### Density, formation energy and mean nearest-neighbour distance in a set of crystals of space group P4/mmm that contain hydrogen

This table holds calculated density, formation energy and mean nearest-neighbour distance for 8 crystals of space group P4/mmm that contain hydrogen. The method was PBE, run in CP2K. Bear in mind that the mean atomic mass is not a computed value. The formula fixes it.

| crystal | density (g/cm³) | mean atomic mass (u) | formation energy (eV/atom) | mean nearest-neighbour distance (Å) |
|---|---|---|---|---|
| Sr2BiH | 4.9 | 96 | -0.70 | 2.89 |
| Sr2AsH | 3.8 | 63 | -0.86 | 2.74 |
| Rb2Sn2H5Br | 3.7 | 49 | -0.13 | 2.46 |
| AlTlH4 | 5.3 | 39 | 0.13 | 1.91 |
| MgInHC | 4.8 | 38 | 0.65 | 2.21 |
| SrCaH4 | 2.4 | 22 | -0.53 | 2.43 |
| MgAlHC | 2.7 | 16 | 0.26 | 2.15 |
| NaLiH2 | 1.2 | 8 | -0.24 | 2.25 |

The formation energy ranges from -0.86 eV/atom for Sr2AsH to 0.65 eV/atom for MgInHC. Crystals with a larger mean nearest-neighbour distance tend to have a lower formation energy. The rule is not strict. MgInHC is an exception. Its mean nearest-neighbour distance is larger than that of AlTlH4 (2.21 Å against 1.91 Å). Yet its formation energy is higher: 0.65 eV/atom against 0.13 eV/atom.